I ran r2SCAN calculations in the unnamed plane-wave code for 9 crystals of space group R-3, and the table gives their volume per atom, minimum direct gap and formation energy.

```
crystal   volume per atom (Å³)  minimum direct gap (eV)  formation energy (eV/atom)
Sc2O3                     12.3                    4.688                       −3.78
MgZrO3                    11.6                    5.127                       −3.37
Sc6TeO12                  11.4                    4.312                       −3.34
ZnSnF6                    13.3                    4.646                       −2.69
Sr3TeO6                   15.0                    4.443                       −2.54
KSbO3                     15.4                    3.799                       −1.78
MoSiH2O6                   7.5                    1.911                       −1.64
SnPb3O6                   14.4                    1.772                       −1.30
AlGaSe3                   21.1                    0.724                       −0.70
```

At the top of the minimum direct gap range is MgZrO3 with 5.127 eV, and at the bottom is AlGaSe3 with 0.724 eV. Where the minimum direct gap is larger, the formation energy is mostly lower. MgZrO3 does not follow this: its minimum direct gap is larger than that of Sc2O3 (5.127 eV against 4.688 eV), yet its formation energy is higher (−3.37 eV/atom against −3.78 eV/atom).